Below are mean nearest-neighbour distance, lattice parameter c and density for 6 crystals of space group P31m, as obtained from calculations with PBE+D3 in SIESTA 5.4.2. The mean atomic mass is not a calculated result. It follows from the chemical formula.

```
crystal      mean nearest-neighbour distance (Å)   c (Å)  density (g/cm³)  mean atomic mass (u)
In6Sb2As3P                                 2.665  7.2810             5.32                    99
AlGa3In2As6                                2.509  6.8441             4.96                    76
Li4Se6CO                                   2.212  7.0613             3.98                    44
Li4CS6O                                    2.051  6.7081             2.23                    21
Mg3SiSn2N6                                 1.926  5.4850             4.42                    35
Mg3Si2SnN6                                 1.857  5.3883             3.83                    28
```

- Where the mean atomic mass is higher, the density is usually higher too.
- Compared with Mg3SiSn2N6, Li4Se6CO has a higher mean atomic mass (44 u against 35 u) but a lower density (3.98 g/cm³ against 4.42 g/cm³), contrary to the tendency.
- Density is mean atomic mass over volume per atom. For Li4Se6CO the volume per atom is 18.40 Å³, for Mg3SiSn2N6 it is 13.22 Å³. That gap is large enough that Li4Se6CO is less dense despite its heavier atoms.
- In6Sb2As3P has the highest density, at 5.32 g/cm³. Li4CS6O has the lowest, at 2.23 g/cm³.